The table gives the density and volume per atom calculated for 15 crystals of space group Imma. The calculations were performed with UPET at the PET-OMat-S level. The values of the mean atomic mass follow from the formula of each crystal and are not computed quantities.

```
crystal    density (g/cm³)  mean atomic mass (u)  volume per atom (Å³)
Li2NiP2O7             2.67                  20.5                12.798
MgZnNi                5.62                  49.5                14.605
Li2PdP2O7             3.12                  24.5                13.049
FePtB2               11.95                  68.1                 9.466
Si2Ge                 3.33                  42.9                21.394
Li2PtP2O7             4.07                  31.9                13.035
MnRu                  9.69                  78.0                13.368
AlGaS3                3.46                  38.6                18.526
ZrNbN2                7.62                  53.0                11.558
ZnGeH6                2.33                  18.0                12.820
TiBe                  3.72                  28.4                12.698
SrTiMnSe4             4.55                  72.3                26.408
YAl4                  3.43                  39.4                19.080
Si4C                  2.59                  24.9                15.947
GaInAs2               6.39                  83.6                21.710
```

The lowest density is obtained for ZnGeH6, with 2.33 g/cm³, and the highest for FePtB2, with 11.95 g/cm³. A higher mean atomic mass is generally accompanied by a higher density, although the trend is not strict. An exception is found for Si2Ge and Li2PtP2O7. The mean atomic mass of Si2Ge is higher (42.9 u against 31.9 u), yet its density is lower (3.33 g/cm³ against 4.07 g/cm³). The lower density of Si2Ge compared with Li2PtP2O7 arises entirely from the larger volume per atom of Si2Ge, 21.394 Å³ against 13.035 Å³. The heavier atoms of Si2Ge are outweighed by this difference in volume, as the density equals the mean atomic mass over the volume per atom. The series Li2NiP2O7 2.67 g/cm³, Li2PdP2O7 3.12 g/cm³, Li2PtP2O7 4.07 g/cm³ differs by a single element taken from successive rows of one group, and the density rises at every step.